Calculations with VASP at the r2SCAN level yielded the mean nearest-neighbour distance, formation energy and band gap reported below for 14 crystals that contain fluorine. The mean atomic mass given in the table follows from the composition alone and does not depend on the calculations.

```
crystal    structure  mean atomic mass (u)  mean nearest-neighbour distance (Å)  formation energy (eV/atom)  band gap (eV)
HfTiF6         Fm-3m                    43                               2.0077                      -3.746           0.00
K2PdF4        P4/mmm                    37                               2.1955                      -2.400           1.68
Na2PbClF6      Fm-3m                    40                               2.3866                      -1.832           0.00
SrZnAsF       P4/nmm                    62                               2.5238                      -2.124           1.06
Cs3HF2          Immm                    73                               3.0125                      -1.999           3.63
CsKH2F4         I422                    31                               1.5931                      -2.400           7.29
LiAu2F4       spinel                    68                               2.0144                      -1.235           0.00
LiF        CsCl type                    13                               2.1694                      -2.914           9.25
BiOF            Fddd                    81                               2.3018                      -1.935           3.44
LiF         wurtzite                    13                               1.8526                      -3.192           8.72
KHF2            R-3m                    20                               1.5160                      -2.419           7.38
CaF2          P4/mmm                    26                               2.3796                      -4.012           5.80
ZrVF6          Fm-3m                    32                               2.0230                      -3.687           1.73
HfF2          I4/mmm                    72                               2.2917                      -2.425           0.00
```

Across the table, the mean atomic mass generally runs opposite to the band gap: where the band gap is larger, the mean atomic mass is usually lower. For BiOF and Na2PbClF6 the tendency does not hold. With 3.44 eV, the band gap of BiOF is larger than the 0.00 eV of Na2PbClF6, yet its mean atomic mass, 81 u, is higher than 40 u. A mean band gap of 6.10 eV is found for the 3 crystals that contain hydrogen, against 2.88 eV for the remaining crystals.